The table lists ionisation energy, band gap and mean nearest-neighbour distance for 11 single layers, all computed with PBEsol in GPAW.

| crystal | ionisation energy (eV) | band gap (eV) | mean nearest-neighbour distance (Å) |
|---|---|---|---|
| As2BrClO2 | 7.021 | 2.813 | 2.10 |
| ZrTiSnS6 | 6.344 | 0.718 | 2.46 |
| BiSbI6 | 6.218 | 2.292 | 3.02 |
| In3Se2S | 6.113 | 1.754 | 2.58 |
| Na2ReI3Br3 | 6.039 | 0.905 | 2.68 |
| KI | 5.819 | 4.130 | 3.45 |
| ZrHfP2ICl | 5.585 | 1.065 | 2.60 |
| Ge2Sb2S5 | 5.449 | 0.510 | 2.66 |
| MgAl2S4 | 5.343 | 1.998 | 2.27 |
| In2PICl2 | 5.250 | 0.152 | 2.64 |
| SnPbO2 | 4.749 | 2.598 | 2.25 |

In this set, the ionisation energy shows no clear trend with the band gap. The largest band gap belongs to KI (4.130 eV) and the smallest to In2PICl2 (0.152 eV).